For 12 tantalum-doped crystals, the table gives the maximum gap near the Fermi level and maximum atomic spin moment. These are calculated values, obtained with r2SCAN in GPAW 26.7.0.

```
crystal    crystal structure                      defect  max. gap near the Fermi level (eV)  max. spin moment of an atom (μB)
Zr3GeO8                I-42m  Ta-doped, cell of 24 atoms                                 3.8                              0.65
ZrGeO4                I4_1/a  Ta-doped, cell of 24 atoms                                 3.5                              0.74
MgZnMo2O8                 P2  Ta-doped, cell of 24 atoms                                 2.7                              0.09
ZrO2                P4_2/nmc  Ta-doped, cell of 24 atoms                                 4.0                              0.70
K2WO4                   C2/m  Ta-doped, cell of 28 atoms                                 4.4                              0.40
MgTiO3                   R3c  Ta-doped, cell of 40 atoms                                 3.8                              0.16
Cs2ZrI6                Fm-3m  Ta-doped, cell of 36 atoms                                 1.5                              0.73
HfSiC2                   R3m  Ta-doped, cell of 28 atoms                                 1.4                              0.10
InP              zinc blende  Ta-doped, cell of 32 atoms                                 0.8                              1.06
HfWO5                     Cc  Ta-doped, cell of 28 atoms                                 2.2                              0.42
Zr3HfO8                I-42m  Ta-doped, cell of 48 atoms                                 3.9                              0.71
ZrHfTi2O8                 P2  Ta-doped, cell of 24 atoms                                 3.2                              0.34
```

The largest maximum gap near the Fermi level in the table belongs to Ta-doped K2WO4, at 4.4 eV. At the other end, Ta-doped InP has the smallest maximum gap near the Fermi level, at 0.8 eV. The maximum atomic spin moment does not appear to depend in any clear way on the maximum gap near the Fermi level for these crystals. The 9 crystals that contain oxygen have a mean maximum gap near the Fermi level of 3.5 eV. The others average 1.2 eV.